# Films that contain platinum: calculated density of states near the Fermi level and work function

The table lists the density of states near the Fermi level and work function of 7 films that contain platinum, calculated with PBEsol in Quantum ESPRESSO 7.5.

```
crystal	crystal structure	film	DOS within 0.2 eV of the Fermi level (states/eV per atom)	work function (eV)
SrCaCdPt2(010)	Imm2	11.7 Å	0.43	3.3
V8Pt(101)	–	11 Å, V at the surface	1.11	3.8
Ti2Pt2Si3Ge(010)	–	11 Å, Ge at the surface	0.72	4.0
Al2Pt3Ge(001)	–	7 Å, Ge at the surface	0.38	4.7
Pt2TeS(010)	P2_1/m	5.7 Å	0.67	4.9
NiPtMo(100)	Imm2	4.0 Å	1.24	5.0
Ni4PtSi2Ge(100)	–	9 Å, Pt at the surface	0.49	5.1
```

The work function does not follow the density of states near the Fermi level in any clear way here.